The distance to the site's neighbours, change in volume per atom and maximum gap near the Fermi level of 12 point defects in crystals that contain sulfur are tabulated below. I obtained them from calculations with r2SCAN+D3(BJ), carried out in the unnamed plane-wave code.

| crystal | crystal structure | defect | mean distance to neighbours (Å) | change in volume (%) | max. gap near the Fermi level (eV) |
|---|---|---|---|---|---|
| WMoSe2S2 | Cm | P-doped, cell of 36 atoms | 2.42 | −0.9 | 0.75 |
| WS2 | R3m | P-doped, cell of 36 atoms | 2.42 | −0.9 | 0.97 |
| CuCSN | R3m | 6.25% Cd | 2.27 | 2.9 | 1.33 |
| SnS2 | P6_3mc | 12.5% Se | 2.55 | −0.8 | 1.29 |
| SnSeS | P3m1 | P-doped, cell of 36 atoms | 2.58 | −0.7 | 0.22 |
| As2S3 | P2_1/c | Br-doped, cell of 40 atoms | 2.78 | −0.6 | 1.31 |
| TiS2 | CdI2 type | 12.5% Br | 2.64 | 3.6 | 0.41 |
| ZnS | wurtzite | Na-doped, cell of 36 atoms | 2.55 | 1.6 | 2.80 |
| HfS3 | P2_1/m | Te-doped, cell of 32 atoms | 2.84 | 2.5 | 1.18 |
| Bi2Te2S | R-3m | Mg-doped, cell of 35 atoms | 2.84 | −2.2 | 0.75 |
| Cd2SeS | P-4m2 | P-doped, cell of 32 atoms | 2.49 | −0.1 | 1.10 |
| MoSeS | P6_3mc | Nb-doped, cell of 24 atoms | 2.50 | 0.5 | 0.53 |

There is no consistent pattern linking change in volume per atom to maximum gap near the Fermi level among these entries. The maximum gap near the Fermi level ranges from 0.22 eV for P-doped SnSeS to 2.80 eV for Na-doped ZnS.